Using FLEUR MaX-R8.1 with LDA (VWN), I calculated the band gaps of 11 crystals that contain gallium, as listed below. All structures had been relaxed with PBEsol first, and the calculations here were done on those. I took the mean atomic mass directly from the formula, as it did not come out of the calculations.

| crystal | mean atomic mass (u) | band gap (eV) |
|---|---|---|
| Ti12GaIn2Sn (P-6m2) | 62 | 0.00 |
| YGa5N6 (P2/m) | 43 | 0.00 |
| GaBi (zinc blende) | 139 | 0.00 |
| GaInAs2 (P3m1) | 84 | 0.00 |
| GaIn3N4 (C2/m) | 59 | 0.31 |
| Al2GaAs3 (P3m1) | 58 | 0.93 |
| Y2GaInN4 (R3m) | 52 | 0.98 |
| AlGaAsP (R3m) | 51 | 1.14 |
| ScGaIn2N4 (R3m) | 50 | 1.23 |
| YAl2GaN4 (P-42m) | 34 | 1.86 |
| Ga3AlN4 (P3m1) | 37 | 2.37 |

I split the table into the 4 crystals that contain aluminium and the remainder. The mean band gap was 1.57 eV for the first group and 0.36 eV for the second. Crystals with a higher mean atomic mass mostly had a smaller band gap. Al2GaAs3 and YGa5N6 did not fit this. The mean atomic mass of Al2GaAs3 was higher (58 u against 43 u), but its band gap was larger, 0.93 eV against 0.00 eV.